**Screening of crystals of space group P-3m1: minimum optical phonon frequency, formation energy and maximum zone-centre phonon frequency without LO shift**

Calculations with LDA in GPAW 26.7.0 provided the minimum optical phonon frequency, formation energy and maximum zone-centre phonon frequency without LO shift of 11 crystals of space group P-3m1, which are presented in the following table.

```
crystal   min. optical phonon at Γ (cm⁻¹)  formation energy (eV/atom)  max. phonon at Γ, no LO shift (cm⁻¹)
Y3C2Br                             -194.4                      -0.940                                   547
Pb3SeS2                              15.1                      -0.584                                   233
BaPb2Bi2                             29.0                      -0.345                                    91
Sn3SeS2                              46.2                      -0.493                                   229
BaMg2Bi2                             52.4                      -0.682                                   229
Sc2Se3                               65.2                      -1.687                                   295
MnCdTe2                              70.9                       0.053                                   154
Mg2SnS3                              77.7                      -1.188                                   349
CaMg2Sb2                             79.8                      -0.766                                   249
CuPtSn2                              99.5                      -0.357                                   228
Mg2ZnO3                             143.3                      -2.569                                   631
```

MnCdTe2 shows the highest formation energy in the set, 0.053 eV/atom, while the lowest formation energy, -2.569 eV/atom, is found for Mg2ZnO3. In the majority of cases, the crystals of higher maximum zone-centre phonon frequency without LO shift are those of lower formation energy. Y3C2Br and Sc2Se3 go against this tendency. Y3C2Br has the higher maximum zone-centre phonon frequency without LO shift of the two (547 cm⁻¹ against 295 cm⁻¹). Yet its formation energy is higher: -0.940 eV/atom against -1.687 eV/atom. The mean formation energy is -1.301 eV/atom for the 4 entries that contain magnesium and -0.622 eV/atom for all other entries. Negative entries in the phonon frequency table represent imaginary frequencies. Their presence shows that the structure is not stable in the form considered.